Using VASP 6.6.1 with PBE+rVV10L, I obtained electron affinity, ionisation energy and band gap for 11 sheets that contain selenium. These are listed in the table. Before these calculations, I had relaxed the crystal structures with PBE+D3(BJ).

| crystal | form | electron affinity (eV) | ionisation energy (eV) | band gap (eV) |
|---|---|---|---|---|
| GaInSe2 | 2 layers | 4.41 | 5.57 | 1.2 |
| PtSe2 | parallel, Se over Pt | 4.55 | 5.17 | 0.6 |
| HfSe2 | 2 layers | 5.07 | 5.46 | 0.4 |
| Ga4TeSe3 | 2 layers | 4.24 | 5.44 | 1.2 |
| SnSeS | 2 layers | 5.27 | 6.07 | 0.8 |
| BiSbTe2Se | 2 layers | 4.52 | 4.94 | 0.4 |
| BiSb3Te4Se2 | 2 layers | 4.48 | 4.86 | 0.4 |
| Bi2Se3 | 2 layers | 5.12 | 5.60 | 0.5 |
| As2Se3 | 3 layers | 4.49 | 5.16 | 0.7 |
| Bi2TeSe2 | turned 180°, Se over Bi | 4.78 | 5.53 | 0.7 |
| HfSeS | 4 layers | 5.13 | 5.70 | 0.6 |

- I find the largest electron affinity for SnSeS (5.27 eV) and the smallest for Ga4TeSe3 (4.24 eV).
- As a rule, the electron affinity is larger where the ionisation energy is higher, though not in every case.
- An exception is GaInSe2: its ionisation energy (5.57 eV) is higher than that of PtSe2 (5.17 eV), yet its electron affinity (4.41 eV) is smaller than that of PtSe2 (4.55 eV).
- Likewise, Ga4TeSe3 does not follow the tendency when compared with BiSbTe2Se. With 5.44 eV it has the higher ionisation energy (against 4.94 eV for BiSbTe2Se), while its electron affinity is smaller than that of BiSbTe2Se, at 4.24 eV versus 4.52 eV.